Each row is one of 10 films that contain nickel. The columns give the density of states near the Fermi level and work function. These were calculated in the unnamed plane-wave code with r2SCAN. The structures come from an earlier relaxation with PBE.

| crystal | crystal structure | film | DOS within 0.2 eV of the Fermi level (states/eV per atom) | work function (eV) |
|---|---|---|---|---|
| Ni3W2Si(10-10) | P6_3/mmc | 12.3 Å | 1.1 | 4.77 |
| Ni4Pd(10-11) | R-3m | 4.5 Å | 0.9 | 4.81 |
| Al6In4Co5Ni5(110) | – | 10 Å, In at the surface | 0.5 | 4.16 |
| NiMoP2(10-10) | P6_3/mmc | 14.5 Å | 0.4 | 4.96 |
| Cr2Ni5Mo3Si5(110) | – | 10 Å, Cr at the surface | 0.8 | 4.61 |
| Ni3PdSi4(010) | P2_1/m | 3.4 Å | 0.6 | 4.58 |
| Co2NiSi6(100) | I4/mmm | 7.6 Å | 0.5 | 5.09 |
| NiPb3P4(100) | I-42m | 5.9 Å | 0.6 | 4.32 |
| Fe3Ni5Ru2(101) | – | 10 Å, Ru at the surface | 0.7 | 5.21 |
| VNi4Mo(110) | C2/m | 4.9 Å | 1.3 | 4.35 |

The work function varies without a clear pattern as the density of states near the Fermi level changes. The work function is largest for Fe3Ni5Ru2(101) (5.21 eV) and smallest for Al6In4Co5Ni5(110) (4.16 eV).